Using r2SCAN as implemented in VASP, we obtain the lattice parameter a, maximum zone-centre phonon frequency without LO shift and minimum optical phonon frequency of 15 crystals with the cubic perovskite structure that contain oxygen, shown in the table.

| crystal | a (Å) | max. phonon at Γ, no LO shift (cm⁻¹) | min. optical phonon at Γ (cm⁻¹) |
|---|---|---|---|
| CaTiO3 | 3.8584 | 599.82 | -106 |
| CaSnO3 | 4.0195 | 764.27 | -122 |
| ZrCdO3 | 4.1036 | 627.69 | -225 |
| MgHfO3 | 4.0366 | 677.57 | -262 |
| TiGeO3 | 3.8575 | 582.69 | -242 |
| LaAlO3 | 3.7827 | 672.80 | 157 |
| ScTiO3 | 3.8167 | 716.23 | -196 |
| SrPbO3 | 4.2376 | 634.53 | -90 |
| SrSnO3 | 4.0636 | 702.94 | 86 |
| TiVO3 | 3.8119 | 658.25 | -176 |
| SrMoO3 | 3.9772 | 628.00 | 115 |
| TiBiO3 | 3.9428 | 534.04 | -93 |
| HfPbO3 | 4.1100 | 569.29 | -122 |
| MoPbO3 | 3.9986 | 567.42 | 32 |
| LaScO3 | 4.0546 | 659.29 | -148 |

The largest lattice parameter a belongs to SrPbO3, with 4.2376 Å. At the other end, the lattice parameter a of LaAlO3 is smallest, with 3.7827 Å. No consistent trend links the maximum zone-centre phonon frequency without LO shift to the lattice parameter a among the crystals listed. The 5 crystals that contain titanium have a mean lattice parameter a of 3.8575 Å, and the others one of 4.0384 Å. In the phonon table, we report imaginary frequencies as negative values. Any such value means that the structure is unstable in the given form.